Calculated band gaps of crystals that contain arsenic

The following values of band gaps were calculated for 10 crystals that contain arsenic with PBE, using Quantum ESPRESSO 7.5. Structural relaxation preceded these calculations and was carried out with r2SCAN. Unlike the other columns, the mean atomic mass follows directly from the formula. Band gaps calculated with PBE are usually smaller than measured ones.

| crystal | structure | band gap (eV) | mean atomic mass (u) |
|---|---|---|---|
| KAsF6 | R-3 | 5.59 | 29 |
| NaAsNCl | R3m | 1.14 | 37 |
| CsAsF6 | R-3 | 5.74 | 40 |
| Si3As3N | P6_3/m | 0.22 | 46 |
| TlAsF6 | R-3 | 4.85 | 49 |
| CuAsS | Pnma | 0.00 | 57 |
| ZnGeAs2 | I-42d | 0.18 | 72 |
| Ge3As4 | P6_3/m | 0.00 | 74 |
| Al2In4B2Sb3As5 | Amm2 | 0.00 | 80 |
| AlIn2As3 | Imm2 | 0.31 | 80 |

Averaged over the 3 crystals that contain fluorine, the band gap is 5.39 eV, against 0.26 eV for the rest. In most cases, a larger band gap goes with a lower mean atomic mass. The tendency does not hold for AlIn2As3 and CuAsS. Although AlIn2As3 has the larger band gap, 0.31 eV compared with 0.00 eV, its mean atomic mass of 80 u is higher than the 57 u of CuAsS.